**Table of defect formation energy, maximum atomic spin moment and maximum gap near the Fermi level for point defects in crystals that contain strontium**

This table holds calculated defect formation energy, maximum atomic spin moment and maximum gap near the Fermi level for 6 point defects in crystals that contain strontium. The method is PBEsol, the program GPAW 26.7.0.

```
crystal    crystal structure                                      defect  defect formation energy (eV)  max. spin moment of an atom (μB)  max. gap near the Fermi level (eV)
Sr2TiMnO6              Fm-3m                 O vacancy, cell of 39 atoms                         3.587                              3.13                               0.559
SrCaF4                  R-3m                Ca vacancy, cell of 23 atoms                        13.867                              0.15                               7.109
SrF2                fluorite                 F vacancy, cell of 23 atoms                         6.538                              0.03                               5.341
SrLiTiH6               F-43m                Li vacancy, cell of 35 atoms                         2.193                              0.50                               1.152
BaSrTi2O6                 Cm  Ti vacancy (site 1 of 2), cell of 29 atoms                        14.949                              0.42                               1.723
Sr2SbCl                 P3m1                Sb vacancy, cell of 35 atoms                         3.159                              0.01                               0.352
```

At 14.949 eV, the defect formation energy of the Ti vacancy in BaSrTi2O6 is the highest in the table. At 2.193 eV, that of the Li vacancy in SrLiTiH6 is the lowest. Crystals with a higher defect formation energy mostly have a larger maximum gap near the Fermi level as well. Compare the O vacancy in Sr2TiMnO6 with the Li vacancy in SrLiTiH6: defect formation energy 3.587 eV against 2.193 eV, maximum gap near the Fermi level 0.559 eV against 1.152 eV. The defect formation energy of the O vacancy in Sr2TiMnO6 is higher, and still its maximum gap near the Fermi level is smaller.

The defects are neutral, and their energies refer to atoms exchanged with the pure elements.